Point defects in crystals that contain selenium: change in volume per atom and distance to the site's neighbours

The numbers below are calculated, not measured: change in volume per atom and distance to the site's neighbours for 9 point defects in crystals that contain selenium, obtained with LDA in CP2K 2026.2.

| crystal | crystal structure | defect | change in volume (%) | mean distance to neighbours (Å) |
|---|---|---|---|---|
| CdAg2SnSe2S2 | Fmm2 | 25% Zn | -0.3 | 2.392 |
| In2SeS | R3m | As-doped, cell of 32 atoms | 0.3 | 2.569 |
| Mg7SeS6 | Imm2 | 16.7% Sb | 4.9 | 2.846 |
| ZnIn2Se4 | I-4 | 10% Cd, +0.75% biaxial strain in the (001) plane | -0.6 | 2.618 |
| Bi3Se4 | R-3m | 6.25% S | -0.5 | 2.983 |
| Bi2Sb2Te5Se | Cm | Br-doped, cell of 30 atoms | -0.3 | 3.100 |
| HgSe | zinc blende | 6.25% Al | -0.6 | 2.422 |
| SnPb2TeSe2 | C2/m | Ga-doped, cell of 30 atoms | -0.8 | 2.940 |
| GeSeS | P-3m1 | 7.14% In | 1.0 | 2.661 |

If you sort by distance to the site's neighbours, Br-doped Bi2Sb2Te5Se comes out on top with 3.100 Å and CdAg2SnSe2S2 with 25% Zn at the bottom with 2.392 Å. Change in volume per atom and distance to the site's neighbours don't seem to be connected in any obvious way here.